The minimum direct gap and effective hole mass of crystals of space group P-3m1 from calculation

For 7 crystals of space group P-3m1 I computed the minimum direct gap and effective hole mass with AM05. The calculations were carried out in SIESTA 5.4.2, and the table summarizes the results. The crystal structures were relaxed beforehand with PBEsol. The mean atomic mass follows from the formula and does not depend on the calculations.

```
crystal     mean atomic mass (u)  minimum direct gap (eV)  hole mass (mₑ)
Ba3ZrTi2O9                  49.5                    2.288             1.1
LaYO3                       55.2                    3.936             8.2
Sr3ZrTi2O9                  39.6                    2.385             1.2
Ca3ZrTi2O9                  30.1                    2.394             1.3
LaScO3                      46.4                    2.958             3.6
LaAlO3                      42.8                    2.736             1.4
LaLuO3                      72.4                    4.001             5.7
```

In this set, the effective hole mass is largest for LaYO3 and smallest for Ba3ZrTi2O9, at 8.2 mₑ and 1.1 mₑ respectively. Crystals with a larger minimum direct gap tend to have a larger effective hole mass as well, although the trend is not strict. The trend breaks down for LaLuO3 relative to LaYO3. Its minimum direct gap is larger, at 4.001 eV against 3.936 eV, but its effective hole mass is smaller, at 5.7 mₑ against 8.2 mₑ. Splitting the table, the 4 crystals that contain lanthanum average 4.7 mₑ in effective hole mass, while the others average 1.2 mₑ.